The table below lists the mean nearest-neighbour distance and Poisson's ratio of 14 crystals that contain strontium, all calculated with PBEsol in VASP 6.6.1.

| crystal | structure | mean nearest-neighbour distance (Å) | Poisson's ratio |
|---|---|---|---|
| Sr2ZnTeO6 | Fm-3m | 2.12 | 0.2813 |
| SrWS4 | I4_1/a | 2.34 | 0.3627 |
| SrMg2AsP | P3m1 | 2.73 | 0.2044 |
| SrSiAs2 | I-42d | 2.54 | 0.3192 |
| SrPt2O6 | P-31m | 2.03 | 0.3371 |
| Sr2LiAuO4 | P4/mmm | 2.16 | 0.2772 |
| Sr6Li2SbAsO12 | R-3 | 2.10 | 0.2745 |
| SrAl2H2 | P-3m1 | 1.91 | 0.1549 |
| BaSrTi2O6 | Fm-3m | 2.13 | 0.2347 |
| Sr3CaSe4 | Pm-3m | 3.07 | 0.2346 |
| SrPb | P4/mmm | 3.54 | 0.2419 |
| SrHf2PbO6 | Fm-3m | 2.22 | 0.2682 |
| Sr2HfSnO6 | C2/m | 2.15 | 0.2868 |
| SrCaOsH6 | F-43m | 1.92 | 0.2421 |

The largest mean nearest-neighbour distance in the table belongs to SrPb, at 3.54 Å, and the smallest to SrAl2H2, at 1.91 Å. In this table there is no clear relation between the Poisson's ratio and the mean nearest-neighbour distance. Compare SrPb and SrCaOsH6: their Poisson's ratios are almost equal, at 0.2419 and 0.2421, whereas their mean nearest-neighbour distances differ markedly, at 3.54 Å and 1.92 Å.